The table lists the distance to the site's neighbours, change in volume per atom and substitution energy of 10 silicon-doped crystals, calculated with SevenNet-l3i5 in SevenNet 0.13.0.

```
crystal,crystal structure,defect,mean distance to neighbours (Å),change in volume (%),substitution energy (eV)
C,diamond,"Si-doped, cell of 32 atoms",1.732,4.11,4.52
HfNb2CN2,P-3m1,"Si-doped, cell of 24 atoms",2.478,3.07,2.15
AlTlF4,I4/mcm,"Si-doped, cell of 24 atoms",1.719,2.95,2.88
InAlN2,Cm,"Si-doped, +1% biaxial strain in the (10-10) plane, cell of 32 atoms",2.413,2.50,3.74
YScAlInO6,R3,"Si-doped, cell of 40 atoms",1.855,-0.57,1.88
Ga2InN3,P3m1,"Si-doped, cell of 36 atoms",1.809,-0.62,-0.72
BaCu2AsP,I4mm,"Si-doped, cell of 25 atoms",2.405,-2.32,0.59
Li2PtSb,F-43m,"Si-doped, cell of 32 atoms",2.524,-2.80,-0.24
ZrHfO4,P-4m2,"Si-doped, cell of 24 atoms",1.709,-3.21,2.51
HgSb2O6,P-31m,"Si-doped, cell of 27 atoms",1.817,-5.15,-2.12
```

As a rule, though not without exception, the crystals with a larger change in volume per atom also show a higher substitution energy. Si-doped Ga2InN3 and Si-doped ZrHfO4 run against this tendency. The change in volume per atom of Si-doped Ga2InN3 is larger (-0.62 % against -3.21 %), yet its substitution energy is lower (-0.72 eV against 2.51 eV). Si-doped HfNb2CN2 and Si-doped InAlN2 also do not follow the trend. The change in volume per atom is larger for Si-doped HfNb2CN2 (3.07 %) than for Si-doped InAlN2 (2.50 %), while the substitution energy of Si-doped HfNb2CN2 (2.15 eV) is lower than that of Si-doped InAlN2 (3.74 eV). The substitution energy ranges from -2.12 eV for Si-doped HgSb2O6 to 4.52 eV for Si-doped C. A mean substitution energy of 2.83 eV is found for the 3 entries that contain aluminium, as against 0.96 eV for the others. Defect energies are stated for neutral defects, with atoms exchanged with the pure elements.